This table collects calculated outward shift of the neighbours and maximum shift of a host atom for 14 point defects in crystals that contain molybdenum. All values come from MACE-MPA-0 calculations carried out in MACE 0.3.16.

| crystal | crystal structure | defect | mean outward shift of neighbours (Å) | max. shift of a host atom (Å) |
|---|---|---|---|---|
| WMoO6 | P4mm | W-on-Mo antisite, cell of 32 atoms | 0.01 | 0.020 |
| Mo | bcc | Mo vacancy, cell of 31 atoms | -0.01 | 0.031 |
| NbMo | Cmmm | Nb-on-Mo antisite, cell of 32 atoms | 0.02 | 0.031 |
| WMoSi3Ge | P4mm | Si-on-W antisite, cell of 24 atoms | 0.03 | 0.051 |
| ReMoTe2S2 | Imm2 | Te-on-S antisite (next to 2 Mo and 1 Re), cell of 24 atoms | 0.05 | 0.054 |
| MoSi2 | Fmmm | Si-on-Mo antisite, +0.75% biaxial strain in the (110) plane, cell of 27 atoms | 0.06 | 0.081 |
| W2MoS6 | – | S-on-Mo antisite, sheet, cell of 36 atoms | 0.03 | 0.084 |
| Ti4MoN5 | C2/m | N vacancy (next to 2 Mo and 4 Ti), cell of 29 atoms | 0.00 | 0.101 |
| Re2MoO9 | Cmmm | O vacancy (site 4 of 4), cell of 23 atoms | 0.06 | 0.108 |
| MoS2 | – | Mo vacancy, sheet, cell of 35 atoms | -0.13 | 0.135 |
| WMoN | I-4m2 | N vacancy (next to 2 Mo and 4 W), cell of 29 atoms | -0.06 | 0.168 |
| MoSi4C5 | P3m1 | C vacancy (site 4 of 5), cell of 39 atoms | 0.13 | 0.638 |
| TiMoBi2O8 | C2 | O vacancy (site 2 of 4), cell of 23 atoms | 0.59 | 0.687 |
| CsInWMoO8 | P3m1 | O vacancy (site 4 of 4), cell of 35 atoms | -0.48 | 0.906 |

The maximum shift of a host atom is largest for the O vacancy in CsInWMoO8 and smallest for the W-on-Mo antisite in WMoO6, the two values being 0.906 Å and 0.020 Å. Sorting the crystals by outward shift of the neighbours leaves the maximum shift of a host atom without any clear pattern. Among the entries, 4 crystals contain oxygen. Their mean maximum shift of a host atom is 0.430 Å, while that of the others is 0.137 Å.